### A table of basal-plane Drude plasma energy, density of states near the Fermi level and phonon-limited resistivity at 300 K for crystals that contain silicon

Here we summarize r2SCAN calculations in the unnamed code of the basal-plane Drude plasma energy, density of states near the Fermi level and phonon-limited resistivity at 300 K for 6 crystals that contain silicon.

| crystal | structure | basal-plane Drude plasma energy (eV) | DOS within 0.2 eV of the Fermi level (states/eV per atom) | resistivity from phonons at 300 K (μΩ cm) |
|---|---|---|---|---|
| HfCu2Si2 | I4/mmm | 3.4 | 0.229 | 27 |
| ZrRu2Si2 | I4/mmm | 4.5 | 0.342 | 21 |
| AlCo2Si2 | P-3m1 | 4.8 | 0.284 | 8 |
| Zr2Si | I4/mcm | 2.8 | 0.439 | 20 |
| HfMoSi4 | P4/mmm | 5.6 | 0.250 | 19 |
| Cu3Si | I4/mmm | 7.5 | 0.216 | 6 |

Crystals with a higher density of states near the Fermi level mostly have a lower basal-plane Drude plasma energy, though the trend is not strict. The trend does not hold for AlCo2Si2 and HfCu2Si2. With 0.284 states/eV per atom against 0.229 states/eV per atom, AlCo2Si2 has the higher density of states near the Fermi level, and still its basal-plane Drude plasma energy, at 4.8 eV, is higher than that of HfCu2Si2, at 3.4 eV. The density of states near the Fermi level is highest for Zr2Si, with 0.439 states/eV per atom, and lowest for Cu3Si, with 0.216 states/eV per atom.